### Crystals of three elements: volume per atom, density and Young's modulus

The table lists volume per atom, density and Young's modulus for 11 crystals of three elements. All values were calculated with SevenNet-l3i5 in SevenNet.

| crystal | volume per atom (Å³) | density (g/cm³) | Young's modulus (GPa) |
|---|---|---|---|
| Na3NbS4 (P-43m) | 41.27 | 1.46 | 5.64 |
| NaBeAs (P6_3/mmc) | 19.13 | 3.09 | 61.67 |
| Mg5TeS4 (I4/m) | 19.52 | 3.21 | 94.35 |
| MgScGe (P6_3/mmc) | 19.58 | 4.01 | 49.98 |
| ScAlO3 (Imma) | 9.77 | 4.07 | 211.67 |
| Li12AgHg3 (Pm-3m) | 17.53 | 4.69 | 18.81 |
| Zr3GeO8 (Immm) | 12.40 | 5.29 | 221.74 |
| Zn7HgSe8 (Pm) | 24.56 | 5.45 | 51.79 |
| BiSbTe3 (Immm) | 33.65 | 7.04 | 24.33 |
| Mn2Ni5Pt (P4/mmm) | 12.03 | 10.32 | 179.82 |
| AlCu2Ir (Cmmm) | 13.40 | 10.73 | 160.68 |

A tendency is seen: as the volume per atom rises, the Young's modulus mostly falls. Against this trend, the Young's modulus of Zn7HgSe8 (51.79 GPa) is higher than that of Li12AgHg3 (18.81 GPa), even though the volume per atom of Zn7HgSe8 (24.56 Å³) is larger than that of Li12AgHg3 (17.53 Å³).